The table below lists the elastic constant C44 and shear modulus of 10 crystals that contain antimony, which I calculated with PBE in VASP 6.6.1. I have included the mean atomic mass, but it was not calculated in the same sense as the other columns. It comes from the formula alone.

| crystal | structure | C44 (GPa) | shear modulus (GPa) | mean atomic mass (u) |
|---|---|---|---|---|
| AlGaSbAs | P3m1 | 26.8 | 33 | 73.3 |
| Si3Sb4 | I-43d | 10.5 | 7 | 81.6 |
| GaSb | wurtzite | 23.2 | 28 | 95.7 |
| In2SbAs | P-4m2 | 27.9 | 22 | 106.6 |
| In4Sb3As | P-43m | 25.1 | 20 | 112.4 |
| Al3In2SbAs4 | R3m | 26.7 | 31 | 73.2 |
| Al2BSb2As | P3m1 | 32.6 | 39 | 63.9 |
| Ba2BiSbO6 | Fm-3m | 46.4 | 59 | 70.1 |
| Ta3Sb | Pm-3n | 62.3 | 83 | 166.2 |
| InBSbP | P3m1 | 32.8 | 45 | 69.6 |

Of the crystals in the table, Ta3Sb has the highest elastic constant C44 (62.3 GPa) and Si3Sb4 the lowest (10.5 GPa). On the whole, crystals with a higher shear modulus also have a higher elastic constant C44, though the rule is not strict. I would point to Al3In2SbAs4 and In2SbAs as a case that goes against this. Although Al3In2SbAs4 has the higher shear modulus (31 GPa, compared with 22 GPa), its elastic constant C44 (26.7 GPa) is lower than that of In2SbAs (27.9 GPa).